Debye temperature, bulk modulus and maximum zone-centre phonon frequency without LO shift computed for crystals of space group P2/m that contain platinum

The Debye temperature, bulk modulus and maximum zone-centre phonon frequency without LO shift of 9 crystals of space group P2/m that contain platinum are given in the table. All of them were obtained from calculations with EAM in LAMMPS.

| crystal | elastic Debye temperature (K) | bulk modulus (GPa) | max. phonon at Γ, no LO shift (cm⁻¹) |
|---|---|---|---|
| AgAuPt2 | 214.3 | 209 | 193 |
| CoPd2Pt | 315.6 | 246 | 248 |
| CoCuPt2 | 270.7 | 213 | 248 |
| FeNiPdPt | 285.6 | 195 | 267 |
| Ni2PdPt | 293.9 | 197 | 272 |
| CoNiPdPt | 303.8 | 209 | 273 |
| CoNi2Pt | 328.3 | 201 | 289 |
| FeCoNiPt | 286.8 | 187 | 290 |
| AlAgPt2Mo12 | 414.2 | 234 | 332 |

- There is a tendency for a higher maximum zone-centre phonon frequency without LO shift to go with a higher Debye temperature. It is a tendency, not a strict rule.
- An example that does not fit is FeCoNiPt, whose maximum zone-centre phonon frequency without LO shift of 290 cm⁻¹ is higher than the 248 cm⁻¹ of CoPd2Pt, while its Debye temperature, at 286.8 K, is lower than the 315.6 K of CoPd2Pt.
- The maximum zone-centre phonon frequency without LO shift is highest for AlAgPt2Mo12 (332 cm⁻¹) and lowest for AgAuPt2 (193 cm⁻¹).